## Crystals that contain rubidium compared by band gap and volume per atom

This table gives band gap and volume per atom for 8 crystals that contain rubidium. None of these values are measured. They come from rSCAN calculations carried out in GPAW 26.7.0. The mean atomic mass in the table is not a result of the calculations. It follows directly from the formula.

<table>
<tr><th>crystal</th><th>structure</th><th>mean atomic mass (u)</th><th>band gap (eV)</th><th>volume per atom (Å³)</th></tr>
<tr><td>Rb2TeBr6</td><td>Fm-3m</td><td>86</td><td>2.1</td><td>35.4</td></tr>
<tr><td>Rb2S</td><td>antifluorite</td><td>68</td><td>2.3</td><td>39.0</td></tr>
<tr><td>RbLiSe</td><td>P4/nmm</td><td>57</td><td>2.9</td><td>26.6</td></tr>
<tr><td>RbH</td><td>rock salt</td><td>43</td><td>3.2</td><td>26.7</td></tr>
<tr><td>RbCdF3</td><td>cubic perovskite</td><td>51</td><td>3.9</td><td>17.1</td></tr>
<tr><td>RbCl</td><td>CsCl type</td><td>60</td><td>5.8</td><td>30.0</td></tr>
<tr><td>RbK3F4</td><td>Pm-3m</td><td>35</td><td>6.5</td><td>19.5</td></tr>
<tr><td>RbMgF3</td><td>cubic perovskite</td><td>33</td><td>8.3</td><td>13.3</td></tr>
</table>

RbMgF3 has the largest band gap in the table (8.3 eV), and Rb2TeBr6 the smallest (2.1 eV). The band gap and the mean atomic mass tend to move in opposite directions here: a larger band gap usually comes with a lower mean atomic mass.

Compare RbCl with RbH. Although RbCl has the larger band gap (5.8 eV versus 3.2 eV), its mean atomic mass of 60 u is higher than the 43 u of RbH. The 3 crystals that contain fluorine have a mean band gap of 6.2 eV, compared with 3.3 eV for the others.